# Table of densities of states at the Fermi level for crystals that contain arsenic

For 6 crystals that contain arsenic, we report the densities of states at the Fermi level as obtained from calculations with PBE, run in CP2K. The mean atomic mass is included for reference and comes from the formula, not from the calculations.

```
crystal             mean atomic mass (u)  DOS at the Fermi level (states/eV per atom)
Mn3Ni3AsP2 (P-62m)                 53.08                                         0.75
Mn3Co3SbAsP (P-6)                  63.25                                         0.55
YAlInAs3 (I4mm)                    75.91                                         0.45
Mn3Co3AsP2 (P-62m)                 53.16                                         0.44
Mn3Pd3AsP2 (P-62m)                 68.99                                         0.39
NbAsSe4 (Cmmm)                     80.62                                         0.28
```

Across the table, crystals with a higher mean atomic mass tend to have a lower density of states at the Fermi level, although the trend is not strict. One departure from this trend is Mn3Co3SbAsP: its mean atomic mass of 63.25 u is higher than that of Mn3Co3AsP2 (53.16 u), yet its density of states at the Fermi level, 0.55 states/eV per atom, is higher than the 0.44 states/eV per atom of Mn3Co3AsP2. A close match in mean atomic mass does not imply a close match in density of states at the Fermi level, as the comparison of Mn3Ni3AsP2 and Mn3Co3AsP2 shows: their mean atomic masses are 53.08 u and 53.16 u, their densities of states at the Fermi level 0.75 states/eV per atom and 0.44 states/eV per atom. Among the crystals listed, the highest density of states at the Fermi level belongs to Mn3Ni3AsP2 (0.75 states/eV per atom) and the lowest density of states at the Fermi level to NbAsSe4 (0.28 states/eV per atom).